Calculated with PBEsol in VASP 6.6.1, the entropy at 298 K and maximum zone-centre phonon frequency without LO shift of 10 crystals that contain bismuth are collected in the table below.

\begin{tabular}{lrrr}
\hline
crystal & structure & entropy at 298 K (J/(K·mol of atoms)) & max. phonon at Γ, no LO shift (cm⁻¹) \\
\hline
Mg3Bi2 & P-3m1 & 41.86 & 230.8 \\
Bi4S3 & R-3m & 44.87 & 235.4 \\
BiAsO4 & I4\_1/a & 22.05 & 779.5 \\
Ca3BiN & Pm-3m & 31.79 & 302.8 \\
BiVO4 & I4\_1/a & 22.70 & 806.5 \\
AgBiTe2 & R-3m & 51.71 & 117.1 \\
AgBiS2 & R-3m & 42.12 & 250.6 \\
CaAuBi & half-Heusler & 44.86 & 178.5 \\
CaMg2Bi2 & P-3m1 & 40.23 & 233.6 \\
RbBi2 & cubic Laves & 58.46 & 91.4 \\
\hline
\end{tabular}

As a rule, a higher entropy at 298 K goes with a lower maximum zone-centre phonon frequency without LO shift in this table, though not in every case. Compared with Mg3Bi2, Bi4S3 has the higher entropy at 298 K (44.87 J/(K·mol of atoms) against 41.86 J/(K·mol of atoms)), yet its maximum zone-centre phonon frequency without LO shift, at 235.4 cm⁻¹ against 230.8 cm⁻¹, is higher. Entropy at 298 K ranges from 22.05 J/(K·mol of atoms) for BiAsO4 to 58.46 J/(K·mol of atoms) for RbBi2.